Poisson's ratio and transverse speed of sound of crystals of three elements

We calculated the Poisson's ratio and transverse speed of sound of 15 crystals of three elements with PET-OMAD-S, running the calculations in UPET 0.3.1. The table gathers the results. The mean atomic mass is listed for convenience. It is taken from the formula, not from the calculations.

```
crystal    structure  mean atomic mass (u)  Poisson's ratio  transverse speed of sound (km/s)
Ga3NiRu2       P-3m1                 78.33           0.3143                              2.87
Mg3Cd5Si4      P-43m                 62.28           0.3154                              2.29
KCuP        P6_3/mmc                 44.54           0.3249                              2.32
NbMoSi4         C2/m                 50.20           0.2034                              4.68
AlGa5As6          Cm                 68.76           0.2714                              2.67
Si4Ge5Sn       I-4m2                 59.42           0.2731                              2.90
MgCd2S3         Imm2                 57.55           0.3695                              2.04
In3Ru2Pb        Fmmm                125.63           0.2873                              2.29
Cd3HgSe4       P-43m                106.71           0.3677                              1.54
TiNbAl6         Cmmm                 37.83           0.1801                              4.67
La4TeS3        Pm-3m                 97.43           0.3880                              1.93
YScN2           P2/m                 40.47           0.1939                              5.09
Cu5PdSn6       P-3m1                 94.70           0.3272                              2.02
ZrNbSi2         Pmmm                 60.08           0.3448                              2.92
Al4Ru3Os       Im-3m                 75.17           0.2935                              3.29
```

Start by finding the ends of the range. La4TeS3 has the highest Poisson's ratio in the table, 0.3880, and TiNbAl6 has the lowest Poisson's ratio, 0.1801. There is a tendency here, though not a strict law. A higher transverse speed of sound generally goes with a lower Poisson's ratio. The trend breaks for ZrNbSi2 and In3Ru2Pb: ZrNbSi2 has a higher transverse speed of sound (2.92 km/s, against 2.29 km/s for In3Ru2Pb), but the Poisson's ratio of ZrNbSi2 is higher, at 0.3448 against 0.2873. The 3 crystals that contain niobium have a mean Poisson's ratio of 0.2428. For the others the mean is 0.3105.